Mean nearest-neighbour distance and Young's modulus for crystals that contain zinc

Below are 9 crystals that contain zinc with their mean nearest-neighbour distance and Young's modulus. All values are calculated: PET-OMAD-S, run in UPET.

```
crystal	structure	mean nearest-neighbour distance (Å)	Young's modulus (GPa)
Zn2Pb2Te3S	Pm	2.638	44.0
ZnCd3HgSe5	Cc	2.539	46.3
ZnCdHgSe3	Cm	2.509	49.5
Zn3CdSe4	Cm	2.464	60.9
Zn4Cd4TeSe3S4	Pm	2.434	56.6
Zn3TeS2	Cmc2_1	2.376	78.2
Zn2CdO3	I-4m2	2.010	80.0
NaYZnN2	I4mm	1.996	108.6
MgZnW2O8	P2	1.878	151.0
```

The mean nearest-neighbour distance ranges from 1.878 Å for MgZnW2O8 to 2.638 Å for Zn2Pb2Te3S. The Young's modulus and the mean nearest-neighbour distance tend to move in opposite directions here. One exception: Zn3CdSe4 has a higher Young's modulus than Zn4Cd4TeSe3S4, 60.9 GPa against 56.6 GPa, but its mean nearest-neighbour distance is larger, 2.464 Å against 2.434 Å.